# Elastic constant C11, density of states near the Fermi level, elastic constant C12 and minimum optical phonon frequency of crystals that contain antimony

Calculations with PBEsol in the unnamed plane-wave code were carried out for 10 crystals that contain antimony, and the resulting elastic constant C11, density of states near the Fermi level, elastic constant C12 and minimum optical phonon frequency are collected in the table.

| crystal | structure | C11 (GPa) | DOS within 0.2 eV of the Fermi level (states/eV per atom) | C12 (GPa) | min. optical phonon at Γ (cm⁻¹) |
|---|---|---|---|---|---|
| Ga4Sb3P | P-43m | 90.05 | 0.034 | 41 | 56.22 |
| AlIn2Sb2As | P3m1 | 81.57 | 0.045 | 33 | 31.69 |
| In2SbP | R3m | 86.19 | 0.051 | 36 | 38.73 |
| MgGeSbN | P3m1 | 109.82 | 0.098 | 37 | 100.88 |
| Al4Bi3Sb | I4mm | 64.10 | 0.186 | 30 | 46.20 |
| AuPdSnSb | P3m1 | 136.75 | 0.399 | 97 | 66.23 |
| Ta2AgSb3 | P-4m2 | 191.12 | 0.504 | 121 | 85.83 |
| ScIrSb | P-62m | 256.16 | 0.570 | 129 | -55.07 |
| Zr6ZnSb2 | P-62m | 211.54 | 0.641 | 84 | 98.46 |
| In2Ni3Sb | P6/mmm | 191.74 | 0.672 | 119 | 59.93 |

The lowest density of states near the Fermi level is obtained for Ga4Sb3P (0.034 states/eV per atom) and the highest density of states near the Fermi level for In2Ni3Sb (0.672 states/eV per atom). On the whole, elastic constant C11 increases along with density of states near the Fermi level: where the density of states near the Fermi level is higher, the elastic constant C11 is usually higher too. A counterexample is given by Al4Bi3Sb and Ga4Sb3P. Although Al4Bi3Sb has the higher density of states near the Fermi level (0.186 states/eV per atom against 0.034 states/eV per atom), a lower elastic constant C11 is obtained for it (64.10 GPa against 90.05 GPa). In the table above, imaginary phonon frequencies are listed as negative numbers. Where such a frequency appears, the structure is not stable in the form given.